This table covers 9 crystals that contain magnesium. Their volume per atom and band gap were obtained from calculations with PBE in VASP.

```
crystal,structure,volume per atom (Å³),band gap (eV)
Mg2Cd3Hg3Te8,P222,36.007,0.387
Y4MgZnSe8,F-43m,27.914,0.690
Y2MgGeS6,P-6m2,23.713,0.000
Mg4CdS5,R3m,23.646,2.253
Mg2GeSnO6,Cc,13.229,1.974
Mg2Zr3O8,P6_3mc,12.867,4.063
Sr2MgWO6,I4/m,12.746,2.984
MgCd2O3,P-3m1,12.309,0.552
MgSiN2,R-3m,8.594,4.169
```

The volume per atom is largest for Mg2Cd3Hg3Te8, with 36.007 Å³, and smallest for MgSiN2, with 8.594 Å³. Crystals with a larger volume per atom generally have a smaller band gap. One departure from the trend concerns Mg4CdS5 and MgCd2O3. The volume per atom is 23.646 Å³ for Mg4CdS5 and 12.309 Å³ for MgCd2O3, while the band gap is 2.253 eV and 0.552 eV respectively, so the band gap of Mg4CdS5 is larger. Averaged over the 4 crystals that contain oxygen, the volume per atom is 12.788 Å³, compared with 23.975 Å³ for the remaining entries. A close match in volume per atom between Y2MgGeS6 (23.713 Å³) and Mg4CdS5 (23.646 Å³) does not extend to the band gap, which is 0.000 eV and 2.253 eV respectively.

PBE usually gives volumes slightly larger than measured, and therefore densities slightly too low. Such calculations leave open whether each of these crystals can be synthesized. Some of them have been described only theoretically.